Here we turn to 18 films that contain sulfur. Their mean nearest-neighbour distance and band gap, as calculated with PBEsol in VASP, are listed in the table that follows.

| crystal | crystal structure | film | mean nearest-neighbour distance (Å) | band gap (eV) |
|---|---|---|---|---|
| Pt3Se4S2(010) | C2/m | 7.4 Å | 2.39 | 0.000 |
| CrCuS2(11-20) | R3m | 5.2 Å | 2.23 | 0.000 |
| LaSc2S3(110) | – | 11 Å, La at the surface | 2.56 | 0.000 |
| OsSnS(100) | Pmn2_1 | 4.6 Å | 2.38 | 0.000 |
| KCu3S2(100) | C2/m | 19.8 Å | 2.37 | 0.321 |
| Pb4TeSeS2(100) | C2/m | 7.0 Å | 2.77 | 0.368 |
| Cu4Ag2S3(001) | – | 8 Å, Ag at the surface | 2.29 | 0.631 |
| SnSeS(110) | Imma | 5.3 Å | 2.52 | 0.976 |
| HfSnS4(100) | P2_1 | 6.2 Å | 2.39 | 1.501 |
| Ba2S3(110) | I4_1md | 6.2 Å | 2.64 | 1.649 |
| CdHgS2(100) | Pmn2_1 | 6.2 Å | 2.47 | 1.661 |
| Pb2P2S7(001) | C2 | 14.6 Å | 2.18 | 1.718 |
| RbAuS(100) | Cmcm | 6.6 Å | 2.62 | 1.987 |
| Mg3TeSeS(100) | Imm2 | 8.5 Å | 2.51 | 2.145 |
| ZnS(10-10) | wurtzite | 6.6 Å | 2.24 | 2.377 |
| Zn4SeS3(010) | Cm | 7.7 Å | 2.28 | 2.548 |
| Mg3Se2S(100) | I-4m2 | 8.3 Å | 2.46 | 2.833 |
| RbSO2F(001) | P2_1/m | 20.4 Å | 1.83 | 4.007 |

Of the crystals in the table, Pb4TeSeS2(100) has the largest mean nearest-neighbour distance, 2.77 Å, and RbSO2F(001) the smallest, 1.83 Å. Setting the mean nearest-neighbour distance beside the band gap, we see no recognizable trend in the values of this table. Compare CrCuS2(11-20) with ZnS(10-10): their mean nearest-neighbour distance is almost the same, 2.23 Å against 2.24 Å, while their band gap stands well apart, 0.000 eV against 2.377 eV.